This table reports calculated net spin moment per atom and mean nearest-neighbour distance for 15 crystals that contain hafnium. The calculations were made with PBE in the unnamed plane-wave code.

```
crystal	structure	net moment per atom (μB)	mean nearest-neighbour distance (Å)
HfTiNi2O6	R3	0.400	1.9778
LiHf2FeO6	R3	0.500	2.0277
HfV2MoO8	P2	0.329	1.9566
HfCo2WO8	Amm2	0.666	1.8316
Sm2Hf2O7	Fd-3m	0.909	2.1470
HfZnCu2O4	P-3m1	0.027	1.8983
Hf2Ta3CrSb2	Pm	0.133	2.7142
ZrHfCrN3	I4mm	0.434	2.1332
HfV2WO8	P2	0.331	1.9426
Hf2FeAgO6	R3	0.500	2.0614
ZrHfMo2O8	P2/m	0.333	2.1598
HfTi2VSe8	Pmmm	0.088	2.5239
HfFe5Ge2Sn2	Cm	0.838	2.5547
HfTi2MoO8	P2	0.154	1.9674
Hf4Co3Ni	Im-3m	0.296	2.7456
```

The net spin moment per atom ranges from 0.027 μB for HfZnCu2O4 to 0.909 μB for Sm2Hf2O7. Sorting the crystals by mean nearest-neighbour distance does not bring their net spin moments per atom into any recognizable pattern.